### Point defects in crystals that contain bismuth compared by distance to the site's neighbours and change in volume per atom

For 11 point defects in crystals that contain bismuth, the distance to the site's neighbours and change in volume per atom were calculated with PBEsol, using VASP. The results are collected in the table that follows.

<table>
<tr><th>crystal</th><th>crystal structure</th><th>defect</th><th>mean distance to neighbours (Å)</th><th>change in volume (%)</th></tr>
<tr><td>Si3Bi2O9</td><td>P6_3/m</td><td>H-doped, cell of 28 atoms</td><td>1.70</td><td>0.8</td></tr>
<tr><td>LuNiBi</td><td>half-Heusler</td><td>12.5% Au</td><td>2.85</td><td>2.6</td></tr>
<tr><td>NdBi2BrO4</td><td>P4/mmm</td><td>Ge-doped, cell of 32 atoms</td><td>2.13</td><td>−1.9</td></tr>
<tr><td>Mg4GaBi</td><td>R-3m</td><td>25% Pb</td><td>2.94</td><td>−0.6</td></tr>
<tr><td>Ca4BiAs</td><td>I4mm</td><td>P-doped, cell of 30 atoms</td><td>3.17</td><td>−0.6</td></tr>
<tr><td>NaBiTe2</td><td>R3m</td><td>25% Mg</td><td>2.80</td><td>−7.3</td></tr>
<tr><td>CuBi</td><td>NiAs type</td><td>Sb-doped, cell of 32 atoms</td><td>2.73</td><td>−0.6</td></tr>
<tr><td>ScBiO3</td><td>R3c</td><td>Pb-doped, cell of 30 atoms</td><td>2.33</td><td>3.5</td></tr>
<tr><td>Mg3Bi2</td><td>P-3m1</td><td>Cu-doped, cell of 30 atoms</td><td>2.97</td><td>−1.6</td></tr>
<tr><td>K2AgBiSb2</td><td>P-4m2</td><td>Pb-doped, cell of 24 atoms</td><td>3.01</td><td>−0.1</td></tr>
<tr><td>AlInBi2</td><td>P-4m2</td><td>Si-doped, cell of 32 atoms</td><td>2.73</td><td>0.2</td></tr>
</table>

Of all the entries, P-doped Ca4BiAs shows the largest distance to the site's neighbours and H-doped Si3Bi2O9 the smallest: 3.17 Å against 1.70 Å. The change in volume per atom does not appear to follow the distance to the site's neighbours in any recognisable way here.

Those 3 crystals that contain oxygen average 2.05 Å in distance to the site's neighbours, while the remaining ones average 2.90 Å. A close match in distance to the site's neighbours does not guarantee a close match in change in volume per atom. LuNiBi with 12.5% Au and NaBiTe2 with 25% Mg lie at 2.85 Å and 2.80 Å in the one, yet at 2.6 % and −7.3 % in the other.